## Calculated values of density of states near the Fermi level, volume per atom, density and Fermi velocity for crystals that contain carbon

Here I collect 8 crystals that contain carbon and give their density of states near the Fermi level, volume per atom, density and Fermi velocity, each calculated with revPBE using VASP.

| crystal | structure | DOS within 0.2 eV of the Fermi level (states/eV per atom) | volume per atom (Å³) | density (g/cm³) | mean Fermi velocity (×10⁵ m/s) |
|---|---|---|---|---|---|
| WMoC | P3m1 | 0.5 | 12.75 | 12.669 | 6.151 |
| TiC | rock salt | 0.2 | 10.33 | 4.814 | 5.671 |
| ZrC | rock salt | 0.2 | 13.21 | 6.491 | 5.592 |
| Zr2SiC | R-3m | 0.4 | 16.40 | 5.635 | 5.488 |
| Ta2SiC | R-3m | 0.7 | 14.31 | 11.664 | 5.057 |
| VGeSnC | Pmm2 | 0.7 | 19.45 | 5.426 | 3.519 |
| VSnPbC | Pmm2 | 0.6 | 24.08 | 6.705 | 2.780 |
| V2SiC | R-3m | 1.0 | 11.75 | 5.014 | 2.757 |

- The highest Fermi velocity in the table belongs to WMoC, at 6.151 ×10⁵ m/s, and the lowest to V2SiC, at 2.757 ×10⁵ m/s.
- As a tendency, the density of states near the Fermi level falls as the Fermi velocity rises in this table.
- Compare WMoC with ZrC. Although WMoC has the higher Fermi velocity, 6.151 ×10⁵ m/s against 5.592 ×10⁵ m/s, its density of states near the Fermi level of 0.5 states/eV per atom is higher than that of ZrC, 0.2 states/eV per atom.